Calculated change in volume per atom and distance to the site's neighbours for 7 cadmium-doped crystals. Method PET-OMat-S, program UPET 0.3.1.

| crystal | crystal structure | defect | change in volume (%) | mean distance to neighbours (Å) |
|---|---|---|---|---|
| ScGaCu2O4 | P-3m1 | Cd-doped, cell of 32 atoms | 1.640 | 2.26 |
| Al3GaO6 | Cm | Cd-doped, cell of 40 atoms | 3.584 | 2.11 |
| In2O3 | Ia-3 | Cd-doped, cell of 40 atoms | 0.627 | 2.33 |
| AlGaIn2O6 | Cm | Cd-doped, cell of 30 atoms | 0.736 | 2.15 |
| MgAg3 | I4/mmm | Cd-doped, cell of 32 atoms | 0.444 | 2.96 |
| InSb | zinc blende | Cd-doped, cell of 32 atoms | -0.377 | 2.84 |
| Ba2TaAlO6 | Fm-3m | Cd-doped, cell of 40 atoms | 4.722 | 2.18 |

Of all entries, Cd-doped MgAg3 has the largest distance to the site's neighbours and Cd-doped Al3GaO6 the smallest (2.96 Å and 2.11 Å). In most rows a larger change in volume per atom goes with a smaller distance to the site's neighbours. Exception: Cd-doped ScGaCu2O4 has the larger change in volume per atom (1.640 % vs 0.736 % for Cd-doped AlGaIn2O6), but its distance to the site's neighbours is larger (2.26 Å vs 2.15 Å). Mean distance to the site's neighbours: 2.15 Å for the 3 crystals that contain aluminium, 2.60 Å for the others.